Summary of maximum gap near the Fermi level and distance to the site's neighbours for tantalum-doped crystals

For 14 tantalum-doped crystals we calculated the maximum gap near the Fermi level and distance to the site's neighbours with PBEsol, running the unnamed code, and the results are summarised below.

```
crystal     crystal structure                             defect  max. gap near the Fermi level (eV)  mean distance to neighbours (Å)
SrHfO3                   Pnma         Ta-doped, cell of 40 atoms                               3.776                             2.02
Y2O3                     C2/m         Ta-doped, cell of 45 atoms                               3.525                             2.26
HfW2O8                  P-3m1         Ta-doped, cell of 33 atoms                               3.658                             1.85
CaV2O6                   C2/m         Ta-doped, cell of 27 atoms                               2.763                             1.93
LaVO4                  P2_1/c         Ta-doped, cell of 24 atoms                               3.453                             1.86
KNbO3                     R3m         Ta-doped, cell of 45 atoms                               2.150                             2.00
Ba3Nb2O8                 R-3m         Ta-doped, cell of 26 atoms                               4.546                             1.85
SnS2                 I4_1/amd         Ta-doped, cell of 24 atoms                               0.453                             2.46
Na2MoO4                spinel         Ta-doped, cell of 28 atoms                               4.214                             1.86
NbN                    I4_1md         Ta-doped, cell of 36 atoms                               0.270                             2.21
SnO2                 P4_2/mnm         Ta-doped, cell of 24 atoms                               1.229                             2.01
Mo4Te4SeS3                  –  Ta-doped, sheet, cell of 48 atoms                               1.062                             2.62
WMoTe4                      –  Ta-doped, sheet, cell of 36 atoms                               1.125                             2.75
Sr3V2O8                  R-3m         Ta-doped, cell of 26 atoms                               3.694                             1.84
```

The maximum gap near the Fermi level generally runs against the distance to the site's neighbours: where one is larger, the other is usually smaller. The tendency does not hold for Ta-doped SrHfO3 against Ta-doped LaVO4: the distance to the site's neighbours is larger for Ta-doped SrHfO3 (2.02 Å against 1.86 Å), whereas its maximum gap near the Fermi level is larger (3.776 eV against 3.453 eV). Although their distances to the site's neighbours are close, at 2.02 Å for Ta-doped SrHfO3 and 2.01 Å for Ta-doped SnO2, the maximum gaps near the Fermi level differ clearly: 3.776 eV against 1.229 eV.